## Computed band gaps across crystals that contain boron

For 10 crystals that contain boron, the table gives the band gaps. These are calculated values, obtained with PBE+D3 in VASP. The crystal structures were relaxed beforehand with PBEsol, a different method from the one used for the values here. The mean atomic mass is not a calculated result. It follows directly from the chemical formula.

```
crystal     structure  band gap (eV)  mean atomic mass (u)
GaB12C2          R-3m            0.0                    15
Al2B2PN3           Cm            0.0                    19
Al2B3P5            Cm            0.6                    24
AlBP2             R3m            0.5                    25
KZn2BCl2O3        R32            3.9                    33
AlGaBP3          Imm2            0.7                    33
Al3BAs4           R3m            0.4                    49
Ga3BAs4           R3m            0.0                    65
In3BAs4           R3m            0.0                    82
In2BSb3          Imm2            0.0                   101
```

There is no clear trend linking the mean atomic mass to the band gap in this set.